**Calculated band gaps of crystals that contain sulfur**

For this exercise I calculated the band gaps of 15 crystals that contain sulfur with G0W0@PBEsol, running VASP, and collected the results in the table below. The crystal structures come from an earlier relaxation with PBE. Unlike the other columns, the mean atomic mass needs no calculation beyond the formula.

```
crystal,band gap (eV),mean atomic mass (u)
Mg2SO (P4/mmm),4.6,24
Li4SeS (P4/mmm),4.4,23
ZnBeS2 (P-4m2),4.2,35
KYS2 (R-3m),3.8,48
Be2SeS (P-4m2),3.6,32
ZnS (P6_3mc),3.1,49
RbLiSO (P3m1),2.8,35
Na3SbSe2S2 (Fmm2),2.7,52
MgZn2SeS2 (P3m1),2.6,50
NaLiS2 (P3m1),2.6,24
Zn3SeS2 (P3m1),2.3,57
YTlS2 (R-3m),2.2,89
ZnCdSeS (Pmm2),1.6,72
Cd2SeS (P-4m2),1.2,84
TlBiS2 (R-3m),0.8,119
```

- I see a tendency for band gap and mean atomic mass to move in opposite directions, with some exceptions.
- There are exceptions, such as KYS2 and NaLiS2: KYS2 has the larger band gap (3.8 eV against 2.6 eV), yet its mean atomic mass is higher (48 u against 24 u).
- The largest band gap in the table belongs to Mg2SO (4.6 eV), the smallest to TlBiS2 (0.8 eV).